Minimum direct gaps for crystals of four elements

I calculated the minimum direct gaps of 8 crystals of four elements with rev-vdW-DF2, using VASP, and put the results in the table below. Before these calculations, the geometries had already been relaxed with r2SCAN+D3(BJ). The mean atomic mass column comes straight from the chemical formula, not from the calculations.

```
crystal	structure	mean atomic mass (u)	minimum direct gap (eV)
H7C14N2Cl	P-1	9.9	0.15
H7C14N2F	P-1	9.3	0.24
H9C14NO	P2_1/c	8.3	0.49
Cu2WP2Cl2	Fmm2	63.4	0.85
ZrHfTiS6	R3	56.7	0.95
SiSnSe3S	P3m1	69.3	0.96
W3MoSeS7	P3m1	79.2	1.43
WMoSeS3	Cm	75.8	1.48
```

In general, the minimum direct gap and the mean atomic mass go up together here. Where the minimum direct gap is larger, the mean atomic mass tends to be higher too. I'd point to H9C14NO and H7C14N2Cl as one exception. The minimum direct gap is 0.49 eV for H9C14NO and 0.15 eV for H7C14N2Cl, while the mean atomic mass is 8.3 u for H9C14NO and 9.9 u for H7C14N2Cl, so the mean atomic mass of H9C14NO is lower despite its larger minimum direct gap.